Below are 18 crystals of space group R3m with their density, effective electron mass and mean nearest-neighbour distance. We computed them with PBE, using VASP. The mean atomic mass is not a calculated result. It follows from the formula.

| crystal | density (g/cm³) | electron mass (mₑ) | mean atomic mass (u) | mean nearest-neighbour distance (Å) |
|---|---|---|---|---|
| Li3Ag2BrCl4 | 3.1 | 0.53 | 45.83 | 2.446 |
| MgZn3HgS5 | 4.4 | 0.15 | 58.13 | 2.389 |
| Sn4TeSeS6 | 4.6 | 0.41 | 72.81 | 2.646 |
| Si13Ge | 2.5 | 0.27 | 31.27 | 2.369 |
| Cu3TeS3Cl | 4.5 | 0.37 | 56.23 | 2.332 |
| AlGa3In3P7 | 4.1 | 0.08 | 56.96 | 2.421 |
| KAgIBr | 4.3 | 0.28 | 88.44 | 3.095 |
| Al8P7N | 2.4 | 0.32 | 27.92 | 2.289 |
| MgZn3CdO5 | 5.2 | 0.15 | 41.28 | 2.010 |
| MgZn3CdS5 | 3.7 | 0.17 | 49.32 | 2.387 |
| Mg2Zn5Te6S | 4.7 | 0.16 | 83.80 | 2.635 |
| Al5AsP4 | 2.6 | 0.33 | 33.37 | 2.391 |
| Zn5Pb2SeS6 | 5.0 | 0.97 | 72.33 | 2.446 |
| AlBN2 | 3.3 | 0.43 | 16.45 | 1.650 |
| Zn4CdS5 | 4.2 | 0.16 | 53.42 | 2.372 |
| LiCNO | 1.8 | 0.70 | 12.24 | 1.447 |
| CdPbTe2 | 5.7 | 0.22 | 143.70 | 2.942 |
| MgZn6Se7 | 4.8 | 0.10 | 69.24 | 2.489 |

Across the table, the mean nearest-neighbour distance ranges from 1.447 Å for LiCNO to 3.095 Å for KAgIBr. A higher mean atomic mass tends to go with a larger mean nearest-neighbour distance. The trend fails for Cu3TeS3Cl and Al5AsP4. Cu3TeS3Cl has the higher mean atomic mass of the two, 56.23 u against 33.37 u. Still, its mean nearest-neighbour distance is smaller, at 2.332 Å against 2.391 Å.

The densities here are likely slightly too low. PBE usually gives volumes slightly larger than measured.